Calculations with LDA in SIESTA supply the effective electron mass, minimum direct gap and effective hole mass of 7 crystals of space group P6/mmm, which the following table sets side by side.

```json
[
  {"crystal": "Li3P", "electron mass (mₑ)": 0.363, "minimum direct gap (eV)": 1.524, "hole mass (mₑ)": 0.67},
  {"crystal": "Li3N", "electron mass (mₑ)": 0.369, "minimum direct gap (eV)": 1.475, "hole mass (mₑ)": 1.34},
  {"crystal": "WO3", "electron mass (mₑ)": 0.225, "minimum direct gap (eV)": 1.250, "hole mass (mₑ)": 1.77},
  {"crystal": "Li3As", "electron mass (mₑ)": 0.359, "minimum direct gap (eV)": 1.197, "hole mass (mₑ)": 0.58},
  {"crystal": "K2Zn3TeN2", "electron mass (mₑ)": 0.196, "minimum direct gap (eV)": 0.843, "hole mass (mₑ)": 0.56},
  {"crystal": "Rb2Zn3TeN2", "electron mass (mₑ)": 0.199, "minimum direct gap (eV)": 0.834, "hole mass (mₑ)": 0.60},
  {"crystal": "Cs2Zn3TeN2", "electron mass (mₑ)": 0.219, "minimum direct gap (eV)": 0.802, "hole mass (mₑ)": 0.66}
]
```

Where the effective electron mass is larger, the minimum direct gap tends to be larger too. With an effective electron mass of 0.219 mₑ, Cs2Zn3TeN2 outranks K2Zn3TeN2 at 0.196 mₑ. Its minimum direct gap, however, comes out smaller: 0.802 eV for Cs2Zn3TeN2 against 0.843 eV for K2Zn3TeN2. The 3 crystals that contain lithium have a mean effective electron mass of 0.364 mₑ, while the others average 0.210 mₑ.

Whether every one of these crystals can be made is a question such calculations leave open. Some exist only on paper.